Calculated band gaps of crystals that contain lithium

This table gives the band gaps of 12 crystals that contain lithium. The values come from LAK calculations run in VASP 6.6.1. The crystal structures had been relaxed with LDA before these calculations. The mean atomic mass was taken from the formula, not from the calculations.

\begin{tabular}{lrrr}
\hline
crystal & structure & mean atomic mass (u) & band gap (eV) \\
\hline
LiAg7 & Fm-3m & 95 & 0.0 \\
LiPd7 & Fm-3m & 94 & 0.0 \\
LiLaSn2O6 & Pmm2 & 48 & 2.9 \\
Li2Zn2AsP & P-4m2 & 42 & 1.6 \\
LiLaNb2O7 & I-4m2 & 40 & 2.3 \\
Li4Zn4AsP3 & P-43m & 38 & 1.7 \\
Li3Sb & P6\_3/mmc & 36 & 0.9 \\
Ca2LiLaTi4O12 & I4/mmm & 30 & 2.7 \\
Li2Ge2O5 & Ccc2 & 27 & 4.2 \\
Li7TaO6 & R3 & 23 & 5.3 \\
Li2SiGeO5 & Cc & 22 & 5.0 \\
Li4Si3GeO10 & P1 & 19 & 5.4 \\
\hline
\end{tabular}

As a rule, a higher mean atomic mass comes with a smaller band gap. The trend is clear but not strict. LiLaSn2O6 and Li3Sb form an exception. The mean atomic mass of LiLaSn2O6 is 48 u, against 36 u for Li3Sb. The band gap of LiLaSn2O6 is 2.9 eV, which is larger than the 0.9 eV of Li3Sb. The mean band gap is 4.0 eV for the 7 crystals that contain oxygen. It is 0.8 eV for the remaining crystals. Not every crystal listed here is known to be synthesizable. Some exist only as calculated structures.